Calculations with rSCAN in VASP give the electron affinity, band gap and ionisation energy of 6 films with (010) faces that contain selenium, collected in the table. These calculations start from structures relaxed with PBEsol.

| crystal | crystal structure | film | electron affinity (eV) | band gap (eV) | ionisation energy (eV) |
|---|---|---|---|---|---|
| Ge4SnTe3Se2(010) | Cm | 6.2 Å | 4.299 | 0.565 | 4.86 |
| HgPb3Te3Se(010) | Amm2 | 18.2 Å | 4.170 | 0.621 | 4.79 |
| BiSbSe3(010) | Cc | 7.5 Å | 4.108 | 1.253 | 5.36 |
| Sb4Te3Se3(010) | C2/m | 8.3 Å | 4.071 | 1.030 | 5.10 |
| ZnCd3Se4(010) | Cm | 8.4 Å | 4.069 | 2.093 | 6.16 |
| GeSnSb2Te3Se2(010) | Cm | 5.9 Å | 3.710 | 0.842 | 4.55 |

With 6.16 eV, ZnCd3Se4(010) shows the highest ionisation energy. GeSnSb2Te3Se2(010) shows the lowest, with 4.55 eV. Crystals with a larger band gap tend to have a higher ionisation energy as well. The trend does not hold for GeSnSb2Te3Se2(010) and Ge4SnTe3Se2(010). Although the band gap of GeSnSb2Te3Se2(010) is larger (0.842 eV versus 0.565 eV), its ionisation energy, 4.55 eV, is lower than that of Ge4SnTe3Se2(010), 4.86 eV.